Films with (0001) faces: ionisation energy and minimum direct gap

The table covers 15 films with (0001) faces. Its columns give the ionisation energy and minimum direct gap, as calculated with HSE06 in VASP 6.6.1. All structures were first relaxed with PBEsol. The values were then calculated on these structures.

```
crystal           crystal structure                    film  ionisation energy (eV)  minimum direct gap (eV)
Ba9Sc2GaN9(0001)                  –  8 Å, Sc at the surface                     2.9                      1.4
Na3Sb(0001)                P6_3/mmc                   9.5 Å                     3.2                      1.2
Li3Bi(0001)                P6_3/mmc                   4.2 Å                     3.3                      1.3
Ba9Al2GaN9(0001)                  –  8 Å, Al at the surface                     3.4                      1.5
Ba9GaIn2N9(0001)                  –  8 Å, In at the surface                     3.5                      1.6
Sn3N4(0001)                  P6_3/m                   6.9 Å                     5.9                      1.0
B6As(0001)                     R-3m                   7.9 Å                     6.0                      2.2
Ge15As2N18(0001)                  –  8 Å, As at the surface                     6.3                      2.1
Ge15P2N18(0001)                   –   8 Å, P at the surface                     6.5                      2.2
Si3N4(0001)                  P6_3/m                   7.3 Å                     6.6                      3.2
Ge3N4(0001)                       –   8 Å, N at the surface                     6.7                      2.0
TiZnO3(0001)                    R-3                   9.2 Å                     7.6                      5.0
In2O3(0001)                    R-3c                   7.3 Å                     7.8                      3.1
Sc2O3(0001)                   P-3m1                  11.1 Å                     8.0                      5.7
LaCl3(0001)                  P6_3/m                   4.3 Å                     9.2                      6.7
```

Crystals with a higher ionisation energy mostly have a larger minimum direct gap as well. Sn3N4(0001) and Ba9Sc2GaN9(0001) are an exception. Sn3N4(0001) has the higher ionisation energy (5.9 eV against 2.9 eV). Yet its minimum direct gap is smaller, at 1.0 eV against 1.4 eV. Ge3N4(0001) is another exception. Its ionisation energy of 6.7 eV is higher than that of B6As(0001) (6.0 eV), yet its minimum direct gap of 2.0 eV is smaller than the 2.2 eV of B6As(0001). The minimum direct gap ranges from 1.0 eV for Sn3N4(0001) to 6.7 eV for LaCl3(0001). The mean minimum direct gap is 4.6 eV for the 3 crystals that contain oxygen. It is 2.2 eV for the rest.